## Point defects in crystals that contain scandium: calculated maximum gap near the Fermi level and maximum shift of a host atom

Here we present maximum gap near the Fermi level and maximum shift of a host atom for 17 point defects in crystals that contain scandium, all calculated with PBEsol in the unnamed code.

| crystal | crystal structure | defect | max. gap near the Fermi level (eV) | max. shift of a host atom (Å) |
|---|---|---|---|---|
| ScAlO3 | R3c | H interstitial, cell of 71 atoms | 4.79 | 0.16 |
| YScSiO5 | C2 | O vacancy (site 2 of 10), cell of 31 atoms | 3.34 | 0.07 |
| ScTaO4 | P2/c | O vacancy (next to 2 Sc and 1 Ta), cell of 23 atoms | 2.91 | 0.07 |
| ScNbGe2O8 | I-4 | Ge vacancy (site 1 of 2), cell of 23 atoms | 2.63 | 0.12 |
| ScAl3Ga2N6 | Cm | Al vacancy (site 1 of 3), cell of 35 atoms | 2.28 | 0.23 |
| Ba2ScTaO6 | P4/mmm | Sc-on-Ba antisite, cell of 30 atoms | 2.18 | 0.45 |
| ScAlIn2O6 | P-6m2 | O vacancy (next to 3 Al), cell of 39 atoms | 1.19 | 0.05 |
| ScSbTe2Se | – | Te-on-Se antisite, sheet, cell of 35 atoms | 1.01 | 0.05 |
| ScAlN2 | C2/m | Al-on-Sc antisite (site 1 of 2), cell of 24 atoms | 1.00 | 0.09 |
| Sc2SeO2 | I4/mmm | O vacancy, cell of 24 atoms | 0.99 | 0.10 |
| Sc3InN4 | R-3m | In vacancy, cell of 31 atoms | 0.89 | 0.10 |
| Y2ScGaN4 | R3m | Y vacancy (site 2 of 2), cell of 31 atoms | 0.83 | 0.15 |
| ScFeBi2O6 | R3 | O interstitial, cell of 31 atoms | 0.46 | 0.70 |
| ScPdSb | half-Heusler | Sc vacancy, cell of 23 atoms | 0.41 | 0.04 |
| Sc3AlGaN5 | Cm | N vacancy (next to 1 Al and 5 Sc), cell of 29 atoms | 0.40 | 0.09 |
| Sc2Au2GeSn | P-4m2 | Sc vacancy (site 1 of 2), cell of 23 atoms | 0.30 | 0.10 |
| Sc5GaN6 | P-3m1 | N vacancy (site 3 of 3), cell of 47 atoms | 0.23 | 0.06 |

We find no clear connection between the maximum shift of a host atom and the maximum gap near the Fermi level in this set. In this set, the maximum shift of a host atom spans 0.04 Å (the Sc vacancy in ScPdSb) to 0.70 Å (the O interstitial in ScFeBi2O6).